Computed volume per atom, transverse speed of sound, elastic constant C12 and Young's modulus for crystals that contain iron

In the following table, 7 crystals that contain iron are compared by their volume per atom, transverse speed of sound, elastic constant C12 and Young's modulus, as calculated with SevenNet-0 in SevenNet 0.13.0.

| crystal | structure | volume per atom (Å³) | transverse speed of sound (km/s) | C12 (GPa) | Young's modulus (GPa) |
|---|---|---|---|---|---|
| Al2Fe5 | R-3m | 11.974 | 2.8 | 85.81 | 140.53 |
| Fe8CoNi3 | P-3m1 | 10.393 | 2.7 | 213.43 | 186.74 |
| MnFe3Ni12 | P4/mmm | 11.102 | 2.6 | 151.69 | 154.00 |
| GaFeCo2 | Heusler | 11.718 | 2.5 | 152.97 | 150.93 |
| Fe2RuBiO6 | R3 | 12.090 | 2.3 | 104.88 | 102.34 |
| FeNi2Pt12 | I4/m | 14.848 | 1.5 | 183.74 | 123.81 |
| VFeSb | half-Heusler | 16.448 | 1.5 | 94.56 | 47.39 |

As a rule, though with some exceptions, the Young's modulus is lower for crystals whose volume per atom is larger. The tendency does not hold for FeNi2Pt12 and Fe2RuBiO6: FeNi2Pt12 has the larger volume per atom of the two, 14.848 Å³ against 12.090 Å³, but its Young's modulus, 123.81 GPa, is higher than that of Fe2RuBiO6, 102.34 GPa.